Distance to the site's neighbours, density of states near the Fermi level and substitution energy of point defects in crystals that contain copper from calculation

The following table reports calculated distance to the site's neighbours, density of states near the Fermi level and substitution energy for 10 point defects in crystals that contain copper, obtained with r2SCAN in the unnamed plane-wave code.

| crystal | crystal structure | defect | mean distance to neighbours (Å) | DOS within 0.4 eV of the Fermi level (states/eV per atom) | substitution energy (eV) |
|---|---|---|---|---|---|
| CuAu | P4/mmm | Cd-doped, cell of 32 atoms | 2.7764 | 0.272 | 0.088 |
| CuPdSi2Ge2 | R3m | Ga-doped, cell of 24 atoms | 2.7518 | 0.297 | -0.756 |
| AlCu3Pt4 | I4/mmm | Au-doped, cell of 32 atoms | 2.7180 | 0.381 | 0.471 |
| TiAlCu2 | Heusler | Zr-doped, cell of 32 atoms | 2.6849 | 0.407 | -0.101 |
| CuSn | NiAs type | Ni-doped, cell of 32 atoms | 2.6052 | 0.286 | -0.544 |
| CuAsS | Pnma | Sn-doped, cell of 48 atoms | 2.5850 | 0.147 | -0.091 |
| Cu2GeSe3 | Imm2 | Cl-doped, cell of 30 atoms | 2.5052 | 0.281 | 0.067 |
| LaCu2Si2 | I4/mmm | Pt-doped, cell of 25 atoms | 2.4417 | 0.291 | -1.325 |
| CuPSe | Pnma | Ni-doped, cell of 24 atoms | 2.2545 | 0.268 | 0.192 |
| CuO | P4_2/mmc | N-doped, cell of 32 atoms | 1.8945 | 0.536 | 2.658 |

The distance to the site's neighbours ranges from 1.8945 Å for N-doped CuO to 2.7764 Å for Cd-doped CuAu. We find no evident connection between the distance to the site's neighbours and the substitution energy for this set of crystals. Only neutral defects are considered here, and the energies assume that atoms are exchanged with the pure elements.